For 8 crystals of space group P-31c, the lattice parameter c and volume per atom were calculated with PBE using VASP. The results are collected in the following table. Mean atomic masses are also listed. They follow from the formula of each crystal rather than from the calculations.

```json
[
  {"crystal": "Au5HgSbO6", "c (Å)": 12.376, "mean atomic mass (u)": 108, "volume per atom (Å³)": 15.26},
  {"crystal": "CoWAs8", "c (Å)": 9.473, "mean atomic mass (u)": 84, "volume per atom (Å³)": 18.17},
  {"crystal": "MnCoAs6P2", "c (Å)": 9.035, "mean atomic mass (u)": 63, "volume per atom (Å³)": 16.59},
  {"crystal": "NiWP8", "c (Å)": 8.783, "mean atomic mass (u)": 49, "volume per atom (Å³)": 14.83},
  {"crystal": "CrNiP8", "c (Å)": 8.615, "mean atomic mass (u)": 36, "volume per atom (Å³)": 14.09},
  {"crystal": "CaLiInF6", "c (Å)": 10.005, "mean atomic mass (u)": 31, "volume per atom (Å³)": 13.89},
  {"crystal": "CaLiGaF6", "c (Å)": 9.891, "mean atomic mass (u)": 26, "volume per atom (Å³)": 12.68},
  {"crystal": "CaLiAlF6", "c (Å)": 9.759, "mean atomic mass (u)": 21, "volume per atom (Å³)": 12.08}
]
```

The lattice parameter c ranges from 8.615 Å for CrNiP8 to 12.376 Å for Au5HgSbO6. The lattice parameter c and the volume per atom do not appear to be related in any systematic way for these crystals. Averaged over the 3 crystals that contain phosphorus, the lattice parameter c is 8.811 Å. The average for the other crystals is 10.301 Å. The densities here are likely slightly low, since PBE usually gives volumes a little larger than measured. Calculations of this kind do not show whether all of these crystals can be made. Some of them exist only on paper.